Mean nearest-neighbour distance, phonon-limited resistivity at 300 K and product of resistivity and mean free path of crystals that contain titanium

Let's start with the table. It has 10 crystals that contain titanium, and the mean nearest-neighbour distance, phonon-limited resistivity at 300 K and product of resistivity and mean free path for each come from calculations with PBEsol in the unnamed code.

```
crystal	mean nearest-neighbour distance (Å)	resistivity from phonons at 300 K (μΩ cm)	resistivity × mean free path (×10⁻¹⁶ Ω m²)
TiTaC2 (P-4m2)	2.0501	14.99	12.74
TiVC2 (P4/mmm)	2.0958	27.74	9.28
TiTa3N2 (P3m1)	2.1343	19.30	10.82
TiTa2N3 (Amm2)	2.1816	29.19	13.68
TiTaC2 (P4/mmm)	2.1845	13.60	9.29
Ti2AsC (R-3m)	2.2660	67.80	8.92
Ti3AlB (Pm-3m)	2.2908	49.02	14.66
TiWSi4 (F222)	2.5023	23.40	19.29
ZrTiSi4 (F222)	2.5870	12.81	12.42
Ti3Mo2 (R-3m)	2.6254	46.72	8.67
```

The mean nearest-neighbour distance spans from 2.0501 Å for TiTaC2 (P-4m2) up to 2.6254 Å for Ti3Mo2. So here the phonon-limited resistivity at 300 K doesn't follow the mean nearest-neighbour distance in any obvious way.